# Density of states near the Fermi level and volume per atom for a set of crystals that contain lanthanum

The table lists the density of states near the Fermi level and volume per atom of 11 crystals that contain lanthanum, calculated with WC in GPAW. Unlike the other columns, the mean atomic mass is not calculated but taken from the formula of each crystal.

```
crystal,structure,DOS within 0.2 eV of the Fermi level (states/eV per atom),mean atomic mass (u),volume per atom (Å³)
LaBi3,Cu3Au type,0.564,191.5,30.200
LaS,rock salt,0.554,85.5,24.568
LaRhGe3,I4mm,0.332,91.9,19.543
LaPbBi2,P4/mmm,0.609,191.0,30.010
LaH2,fluorite,0.316,47.0,14.603
LaTe,rock salt,0.684,133.3,32.692
LaMg,CsCl type,0.983,81.6,29.895
LaNi2Ge2,I4/mmm,0.787,80.3,17.011
LaRh2Ge2,I4/mmm,0.558,98.0,18.388
LaRhPb3,I4mm,0.385,172.7,27.007
LaFe2As2,I4/mmm,0.753,80.1,16.912
```

Among these crystals, the volume per atom is largest for LaTe and smallest for LaH2, at 32.692 Å³ and 14.603 Å³ respectively. On the whole, the mean atomic mass and the volume per atom rise together: where the mean atomic mass is higher, the volume per atom is mostly larger too. The trend does not hold everywhere. Compared with LaMg, LaRh2Ge2 has a higher mean atomic mass (98.0 u against 81.6 u), but its volume per atom is smaller (18.388 Å³ against 29.895 Å³). With 81.6 u and 80.3 u, LaMg and LaNi2Ge2 are nearly matched in mean atomic mass. In volume per atom, however, they differ clearly: 29.895 Å³ for LaMg and 17.011 Å³ for LaNi2Ge2.